# A table of band gaps for crystals that contain boron

Here we look at 7 crystals that contain boron. Their band gaps, given in the table, come from calculations with B3LYP carried out in Quantum ESPRESSO. Before these calculations, the structures were relaxed with PBEsol, a different method. Unlike the other columns, the mean atomic mass needs no calculation of this kind, since it follows from the formula.

| crystal | structure | band gap (eV) | mean atomic mass (u) |
|---|---|---|---|
| B4PN3 | P-43m | 3.493 | 14.5 |
| AlBN2 | Pmn2_1 | 6.112 | 16.5 |
| B2PN | R3m | 1.822 | 16.7 |
| ScAlB2N4 | Pm | 3.771 | 18.7 |
| ScBO3 | R-3c | 6.574 | 20.8 |
| BP | zinc blende | 2.698 | 20.9 |
| ScBS3 | R-3c | 2.719 | 30.4 |

No clear connection between the mean atomic mass and the band gap can be read from these values.